### Lattice parameters a of crystals with the rock-salt structure

Calculations with PBE+SOC in VASP 6.6.1 give the lattice parameters a of the 9 crystals with the rock-salt structure shown in the table. The mean atomic mass follows from the formula alone and is not computed.

```
crystal  mean atomic mass (u)  a (Å)
MgS                     28.18   5.22
GeS                     52.34   5.44
GeSe                    75.80   5.67
SnSe                    98.84   6.05
GeTe                   100.11   6.02
PbS                    119.63   5.99
SnTe                   123.16   6.41
PbSe                   143.09   6.20
PbTe                   167.40   6.57
```

The largest lattice parameter a in the table belongs to PbTe, with 6.57 Å. The smallest belongs to MgS, with 5.22 Å. As a rule, though not without exception, a crystal with a higher mean atomic mass also has a larger lattice parameter a. Compare PbS and SnSe: the mean atomic mass is 119.63 u for PbS and 98.84 u for SnSe, so PbS has the higher mean atomic mass. Its lattice parameter a, however, is smaller: 5.99 Å against 6.05 Å.